### Computed Poisson's ratio, Young's modulus and elastic constant C12 for crystals that contain scandium

For 13 crystals that contain scandium, the Poisson's ratio, Young's modulus and elastic constant C12 were calculated with PET-OMAD-S using UPET. The results are tabulated below.

| crystal | Poisson's ratio | Young's modulus (GPa) | C12 (GPa) |
|---|---|---|---|
| Sc3GaN4 (I4/mmm) | 0.21 | 353.59 | 94.85 |
| Sc3InN4 (I4/mmm) | 0.22 | 325.27 | 106.95 |
| LaScP (I4/mmm) | 0.27 | 102.58 | -4.24 |
| ScAlN2 (P3m1) | 0.32 | 173.36 | 122.05 |
| ScNi2Sn (Heusler) | 0.32 | 144.03 | 111.79 |
| YSc2AlN4 (P4/mmm) | 0.19 | 340.60 | 62.16 |
| Y2Sc2AlN5 (R3m) | 0.23 | 304.06 | 117.87 |
| ScAl (CsCl type) | 0.25 | 109.65 | 65.12 |
| Sc3AlN4 (I4/mmm) | 0.20 | 390.39 | 103.68 |
| Sc3AlPb (Pm-3m) | 0.24 | 77.81 | 1.44 |
| ScNi (CsCl type) | 0.32 | 122.84 | 85.93 |
| Sc4InN5 (I4/m) | 0.22 | 328.85 | 111.91 |
| ScAsO4 (I4_1/amd) | 0.30 | 181.73 | 56.27 |

With one element replaced by the next one down its group, the Poisson's ratio went up each time (Sc3AlN4 0.20, Sc3GaN4 0.21, Sc3InN4 0.22). In most cases, a crystal with a higher Young's modulus showed a lower Poisson's ratio. Against this tendency, the Poisson's ratio of ScAlN2 (0.32) was higher than that of Sc3AlPb (0.24), even though ScAlN2 had the higher Young's modulus (173.36 GPa against 77.81 GPa). Averaged over the 7 crystals that contain nitrogen, the Poisson's ratio was 0.23, against 0.28 for the rest.